For 12 films with (11-20) faces, the ionisation energy, electron affinity and minimum direct gap given here were calculated with revPBE, using SIESTA 5.4.2. Before these calculations, the structures were relaxed with PBEsol.

| crystal | crystal structure | film | ionisation energy (eV) | electron affinity (eV) | minimum direct gap (eV) |
|---|---|---|---|---|---|
| ScZnAlO4(11-20) | R3m | 8.0 Å | 5.6 | 2.2 | 3.5 |
| GaAlN2(11-20) | P3m1 | 7.9 Å | 5.5 | 3.2 | 2.3 |
| Cd3TeSeS(11-20) | P3m1 | 8.7 Å | 5.5 | 3.8 | 1.7 |
| GaAl3N4(11-20) | P3m1 | 7.8 Å | 5.5 | 2.9 | 2.6 |
| B2PN(11-20) | P3m1 | 4.3 Å | 5.2 | 5.0 | 0.8 |
| CdHgTeS(11-20) | R3m | 6.6 Å | 5.2 | 3.6 | 1.6 |
| MoSi3C4(11-20) | P3m1 | 4.6 Å | 4.9 | 4.7 | 0.2 |
| In2AsN(11-20) | P3m1 | 3.9 Å | 4.9 | 3.2 | 1.6 |
| InCuO2(11-20) | R-3m | 6.6 Å | 4.4 | 4.0 | 0.4 |
| AgInTe2(11-20) | R3m | 8.8 Å | 4.3 | 4.1 | 0.5 |
| ScAlN2(11-20) | P3m1 | 5.0 Å | 3.9 | 2.1 | 1.9 |
| Rb4PdPtC4(11-20) | P-3m1 | 10.7 Å | 1.6 | 0.4 | 1.2 |

Crystals with a larger electron affinity mostly have a smaller minimum direct gap. For GaAlN2(11-20) (electron affinity 3.2 eV, minimum direct gap 2.3 eV) and Rb4PdPtC4(11-20) (electron affinity 0.4 eV, minimum direct gap 1.2 eV), the tendency fails: the larger electron affinity belongs to GaAlN2(11-20), yet its minimum direct gap is larger. The 4 crystals that contain aluminium have a mean minimum direct gap of 2.6 eV, and the others one of 1.0 eV. Among these crystals, ScZnAlO4(11-20) has the largest minimum direct gap, at 3.5 eV, and MoSi3C4(11-20) the smallest, at 0.2 eV.